### Crystals of space group I2_13: lattice parameters a

For 9 crystals of space group I2_13, the table gives the lattice parameters a as PBE calculations in VASP yield them. The mean atomic mass in the table follows from the formula and not from the calculations.

| crystal | mean atomic mass (u) | a (Å) |
|---|---|---|
| Pr5Al2Co3 | 94 | 9.768 |
| La5V2Ru3 | 110 | 9.996 |
| Pt3P2Se2 | 115 | 8.690 |
| Pt3Sb2Se2 | 141 | 8.479 |
| Pt3Bi2Se2 | 166 | 8.677 |
| Hg3S2Cl2 | 105 | 9.209 |
| La5In2Ni3 | 110 | 10.109 |
| Pt3As2Se2 | 128 | 8.205 |
| Ho5Al2Fe3 | 105 | 9.377 |

The table shows a tendency for the mean atomic mass to decrease as the lattice parameter a increases. One exception involves La5V2Ru3 and Hg3S2Cl2. Although La5V2Ru3 has the larger lattice parameter a, with 9.996 Å against 9.209 Å, its mean atomic mass of 110 u is higher than that of Hg3S2Cl2, 105 u. Of the crystals in the table, 4 contain selenium. Their mean lattice parameter a is 8.513 Å, against 9.692 Å for the remainder.